Formation energy and volume per atom of crystals of space group P6_3/mmc

Here we collect the formation energy and volume per atom of 12 crystals of space group P6_3/mmc. Every value was calculated with PBE+D3(BJ), using VASP 6.6.1.

| crystal | formation energy (eV/atom) | volume per atom (Å³) |
|---|---|---|
| CuS2 | 0.0540 | 17.3 |
| Mg3Au | -0.3854 | 18.3 |
| HfS2 | -1.4800 | 21.4 |
| ZrS2 | -1.4744 | 21.6 |
| Mg2PTe2 | -0.2742 | 23.1 |
| ZrSe2 | -1.1949 | 24.4 |
| SnSe2 | -0.1721 | 24.4 |
| Mg2AsTe2 | -0.2852 | 24.5 |
| Mg2SbTe2 | -0.2787 | 27.2 |
| Mg2BiTe2 | -0.2739 | 28.3 |
| GaTe | -0.3042 | 29.9 |
| InTe | -0.2648 | 35.4 |

The volume per atom does not follow the formation energy in any obvious way across this set of crystals. Taking the 6 crystals that contain tellurium on their own, their volume per atom averages 28.1 Å³. For the remaining crystals the mean is 21.2 Å³. The volume per atom ranges from 17.3 Å³ for CuS2 up to 35.4 Å³ for InTe. Mg2PTe2 23.1 Å³, Mg2AsTe2 24.5 Å³, Mg2SbTe2 27.2 Å³, Mg2BiTe2 28.3 Å³: along this series, where one element moves down its group, the volume per atom rises at every step.